This table gives calculated density of states near the Fermi level and formation energy for 8 crystals of space group Immm. The method is PBE, and the calculations were done in Quantum ESPRESSO. Unlike the other columns, the mean atomic mass needs no calculation. The formula fixes it.

```
crystal,DOS within 0.2 eV of the Fermi level (states/eV per atom),formation energy (eV/atom),mean atomic mass (u)
Zr2NbCN2,0.35,-1.315,53
Y2AlSi2,0.48,-0.745,52
TiNbSi2,0.49,-0.460,49
BiSbS3,0.28,-0.003,85
Zr2TiN3,0.41,-1.707,45
Pt2Ir,1.73,0.088,194
Cd3TeSe2,0.23,-0.396,104
Zr2SiGe,0.45,-0.582,71
```

The formation energy ranges from -1.707 eV/atom for Zr2TiN3 to 0.088 eV/atom for Pt2Ir. In most pairs of crystals, the one with the higher formation energy also has the higher mean atomic mass. Compare TiNbSi2 with Zr2NbCN2. With -0.460 eV/atom against -1.315 eV/atom, TiNbSi2 has the higher formation energy. Its mean atomic mass, however, is lower, at 49 u against 53 u. Of the crystals listed, 3 contain zirconium. Their mean formation energy is -1.201 eV/atom, while the remaining crystals average -0.303 eV/atom.